Crystals that contain zinc: electronic permittivity, Young's modulus and maximum zone-centre phonon frequency without LO shift from calculations

The table below lists 11 crystals that contain zinc with their electronic permittivity, Young's modulus and maximum zone-centre phonon frequency without LO shift. All of these values come from PBE calculations run in VASP 6.6.1.

```
crystal     structure  electronic relative permittivity  Young's modulus (GPa)  max. phonon at Γ, no LO shift (cm⁻¹)
Mg2ZnCdTe4         Pm                              6.88                  37.41                                   252
CdZnS2          P-4m2                              6.12                  63.36                                   292
MgZnSe2        P6_3mc                              5.91                  52.44                                   315
Zn2CdS3          P3m1                              6.09                  68.03                                   324
ZnS            P6_3mc                              5.89                  85.11                                   325
RbScZnN2        P-4m2                              5.23                  48.86                                   471
MgZnF4           Cmmm                              2.22                 107.84                                   491
ZnBeS2          I-42d                              5.62                 117.54                                   545
Mg3ZnO4          Cmmm                              3.61                 244.48                                   546
ZnBeCdS3         P3m1                              5.82                  73.59                                   582
Sc2ZnO4        spinel                              4.50                 190.12                                   603
```

If you scan the electronic permittivity column, the top value belongs to Mg2ZnCdTe4 with 6.88 and the bottom value to MgZnF4 with 2.22. In general, a higher electronic permittivity comes with a lower maximum zone-centre phonon frequency without LO shift in this table, with some exceptions. Not every pair fits. For ZnBeCdS3 the electronic permittivity is 5.82 and for MgZnF4 it is 2.22, so ZnBeCdS3 is ahead there. Its maximum zone-centre phonon frequency without LO shift, however, is higher: 582 cm⁻¹ for ZnBeCdS3, 491 cm⁻¹ for MgZnF4. MgZnSe2 (5.91) and ZnBeCdS3 (5.82) are close in electronic permittivity. In maximum zone-centre phonon frequency without LO shift they are clearly apart, at 315 cm⁻¹ and 582 cm⁻¹.